**Point defects in crystals that contain carbon and their density of states near the Fermi level and outward shift of the neighbours**

All entries are calculated values: the density of states near the Fermi level and outward shift of the neighbours of 20 point defects in crystals that contain carbon, computed with r2SCAN using the unnamed code.

| crystal | crystal structure | defect | DOS within 0.4 eV of the Fermi level (states/eV per atom) | mean outward shift of neighbours (Å) |
|---|---|---|---|---|
| SiGe2C | P3m1 | Ge vacancy (next to 3 Ge and 1 Si), cell of 31 atoms | 0.1 | −0.41 |
| Zr2Ta5C7 | C2/m | Zr-on-Ta antisite (site 3 of 3), cell of 28 atoms | 0.3 | 0.05 |
| ScNbInC | P6_3mc | Nb-on-In antisite, cell of 32 atoms | 0.5 | −0.01 |
| HfTa2C3 | Immm | Ta vacancy, cell of 29 atoms | 0.2 | 0.10 |
| ZrHf2CN2 | P3m1 | Hf-on-Zr antisite, cell of 24 atoms | 0.3 | −0.02 |
| WSiC2 | R3m | C vacancy (3-fold site), cell of 27 atoms | 0.3 | −0.18 |
| Ti3CN2 | C2/m | Ti vacancy (site 1 of 4), cell of 35 atoms | 0.3 | 0.09 |
| ZrHfC2 | R-3m | Hf vacancy, cell of 27 atoms | 0.3 | 0.13 |
| Si4Ge3Sn4C5 | Pm | Si vacancy (site 2 of 4), cell of 31 atoms | 0.2 | 0.08 |
| TiCrC2 | R-3m | Ti-on-Cr antisite, cell of 28 atoms | 0.5 | 0.04 |
| YbC6 | P6_3/mmc | Yb vacancy, cell of 55 atoms | 0.3 | −0.01 |
| TaSi4C5 | R3m | Si-on-C antisite (site 5 of 5), cell of 40 atoms | 0.2 | 0.27 |
| Nb2AlC | P6_3/mmc | C vacancy, cell of 31 atoms | 0.4 | 0.01 |
| Nb3CN2 | Amm2 | N-on-C antisite, cell of 30 atoms | 0.4 | 0.00 |
| V2AlC | P6_3/mmc | Al vacancy, cell of 31 atoms | 0.6 | −0.01 |
| Ti3Nb2CN4 | Cm | N vacancy (site 4 of 4), cell of 29 atoms | 0.4 | 0.08 |
| HfNbAlC | P-3m1 | Hf-on-Nb antisite, cell of 32 atoms | 0.3 | 0.01 |
| Ti8C5 | R-3m | C vacancy (site 1 of 3), cell of 25 atoms | 0.6 | 0.06 |
| TiTaCN | R3m | Ta vacancy, cell of 27 atoms | 0.3 | 0.06 |
| NbSiC2 | P6_3mc | Si-on-C antisite (next to 1 Nb and 3 Si), cell of 32 atoms | 0.3 | 0.28 |

A comparison of the density of states near the Fermi level and outward shift of the neighbours columns reveals no consistent trend. The outward shift of the neighbours ranges from −0.41 Å for the Ge vacancy in SiGe2C to 0.28 Å for the Si-on-C antisite in NbSiC2.